## Computed electron affinity and ionisation energy of films with (110) faces

The table below lists electron affinity and ionisation energy for 12 films with (110) faces, all calculated with HSE06@PBE in GPAW. The structures used here had already been relaxed with r2SCAN.

| crystal | crystal structure | film | electron affinity (eV) | ionisation energy (eV) |
|---|---|---|---|---|
| BN(110) | zinc blende | 3.8 Å | 5.21 | 7.155 |
| ZrSeS(110) | Imma | 8.0 Å | 4.62 | 6.125 |
| Cd3SeS2(110) | Cmc2_1 | 12.6 Å | 4.24 | 6.580 |
| HfMoN2O2(110) | C2/m | 3.7 Å | 3.71 | 6.554 |
| ZnSe(110) | zinc blende | 12.0 Å | 3.66 | 6.338 |
| AgInTe2(110) | I-42d | 4.5 Å | 3.56 | 5.926 |
| Ga2InP3(110) | Cmc2_1 | 11.6 Å | 3.55 | 5.796 |
| Nb2O5(110) | C2/m | 7.3 Å | 3.36 | 7.948 |
| CaC2(110) | I4/mmm | 10.8 Å | 3.01 | 5.825 |
| LiMgAs(110) | half-Heusler | 8.8 Å | 2.78 | 4.941 |
| SnC(110) | zinc blende | 5.4 Å, H-capped | 2.09 | 5.145 |
| Li4HN(110) | I4_1/a | 6.8 Å | 1.39 | 4.118 |

- If you compare crystals two at a time, the one with the larger electron affinity mostly also has the higher ionisation energy.
- The tendency does not hold for ZrSeS(110) compared with Nb2O5(110). Although the electron affinity of ZrSeS(110) is larger, at 4.62 eV against 3.36 eV, its ionisation energy of 6.125 eV is lower than the 7.948 eV of Nb2O5(110).
- Taking the 3 crystals that contain selenium on their own gives a mean electron affinity of 4.17 eV, against 3.18 eV for the others.
- Of all entries, BN(110) has the largest electron affinity, at 5.21 eV, and Li4HN(110) the smallest, at 1.39 eV.